# Minimum direct gaps in crystals that contain lithium

For 18 crystals that contain lithium, the minimum direct gaps given below were obtained from r2SCAN calculations performed in the unnamed code. The crystal structures had been relaxed beforehand with PBE. The column for mean atomic mass is derived from the formula and does not depend on the calculations. Not all of these crystals are necessarily accessible. Calculations of this kind do not decide the question, and some crystals exist only on paper.

| crystal | mean atomic mass (u) | minimum direct gap (eV) |
|---|---|---|
| LiGaAsCl (I2_12_12_1) | 46.76 | 1.46 |
| Li4CuAgAs2 (R3m) | 43.63 | 0.31 |
| CsLiZnF4 (P4/mmm) | 40.17 | 5.68 |
| CsLiCdF4 (P4/mmm) | 46.89 | 4.54 |
| Li7SbO6 (R3) | 19.02 | 4.26 |
| Li6WSiO8 (P-42m) | 23.85 | 0.73 |
| LiInS2 (Pna2_1) | 46.47 | 2.65 |
| LiAgF2 (I-42d) | 38.20 | 1.80 |
| Li2TaVO6 (R-3) | 34.18 | 1.80 |
| LiAuO (Fddd) | 73.30 | 0.95 |
| CsCaLiF4 (P4/mmm) | 36.56 | 5.13 |
| LiInTl2F6 (Fm-3m) | 64.45 | 4.54 |
| LiAgF2 (Pmn2_1) | 38.20 | 2.10 |
| Na5LiS6 (Amm2) | 26.19 | 1.96 |
| NaLiBrCl (R3m) | 36.32 | 5.27 |
| Li2ZnSeO (P4/mmm) | 34.85 | 0.90 |
| Li7NbO6 (R3) | 16.96 | 4.39 |
| Li2TaAsO6 (R-3) | 36.57 | 3.56 |

Sorting the crystals by mean atomic mass does not produce any clear ordering in minimum direct gap.